Minimum direct gaps of crystals that contain gold

Here we consider 7 crystals that contain gold and report their minimum direct gaps, which were calculated at the LDA level with Quantum ESPRESSO. The geometries were taken from an earlier relaxation with r2SCAN. The mean atomic mass listed in the table follows from the formula alone and was not computed.

```
crystal,structure,minimum direct gap (eV),mean atomic mass (u)
AuSi2N3,Cmc2_1,1.782,49
AlGaAu2S4,I-4,0.258,77
Cs3AuGe4,Pmmn,0.967,111
CsAuBr3,I4/mmm,0.626,114
KAu3S2,C2/m,1.152,116
Au3AsSe3,R3c,1.177,129
TlAu3S2,C2/m,0.552,143
```

- In terms of minimum direct gap, the table spans from AlGaAu2S4, at 0.258 eV, up to AuSi2N3, at 1.782 eV.
- There is no evident connection here between the mean atomic mass and the minimum direct gap.
- Averaged over the 3 crystals that contain sulfur, the minimum direct gap is 0.654 eV, while the remaining crystals average 1.138 eV.